Formation energy, density and volume per atom computed for crystals that contain hafnium

MACE was used to calculate formation energy, density and volume per atom at the MACE-MPA-0 level for 7 crystals that contain hafnium, and the table reports the values obtained.

| crystal | structure | formation energy (eV/atom) | density (g/cm³) | volume per atom (Å³) |
|---|---|---|---|---|
| Hf2Ni | antifluorite | 0.01 | 11.55 | 19.916 |
| BaHfCuO4 | I4mm | -2.42 | 7.60 | 13.840 |
| HfAl2Co3 | P6/mmm | -0.32 | 8.33 | 13.600 |
| HfTi3N4 | I4/mmm | -1.77 | 7.70 | 10.194 |
| Zr4Hf3Sn | Pmm2 | -0.11 | 9.33 | 22.683 |
| HfCu | CsCl type | -0.10 | 11.92 | 16.862 |
| ZrHf2O6 | P-3m1 | -3.59 | 9.07 | 11.067 |

Density ranges from 7.60 g/cm³ for BaHfCuO4 to 11.92 g/cm³ for HfCu. In general, where the density is higher, the formation energy is higher too. ZrHf2O6 and HfTi3N4 deviate from this tendency. ZrHf2O6 has the higher density of the two (9.07 g/cm³ against 7.70 g/cm³), yet its formation energy is lower than that of HfTi3N4 (-3.59 eV/atom against -1.77 eV/atom).